# Crystals that contain barium: minimum optical phonon frequency and volume per atom

The following table gives minimum optical phonon frequency and volume per atom for each of 7 crystals that contain barium, as calculated at the MACE-MPA-0 level in MACE.

```
crystal,structure,min. optical phonon at Γ (cm⁻¹),volume per atom (Å³)
BaSn2PbO6,P4/mmm,-95.1,14.33
Ba2CaHf3O9,Cmmm,-130.1,14.50
Ba2CaZr3O9,Cmmm,-138.3,15.07
BaTi2SnO6,Pmm2,86.9,15.25
BaHfBi2O6,R32,-246.4,17.18
Ba4MgO5,I4/m,-234.3,19.50
BaTiSe3,Amm2,33.7,26.60
```

For these crystals, knowing the volume per atom says little about the minimum optical phonon frequency. When reading the phonon table, treat each negative frequency as an imaginary one. A structure with an imaginary frequency is not stable in this form.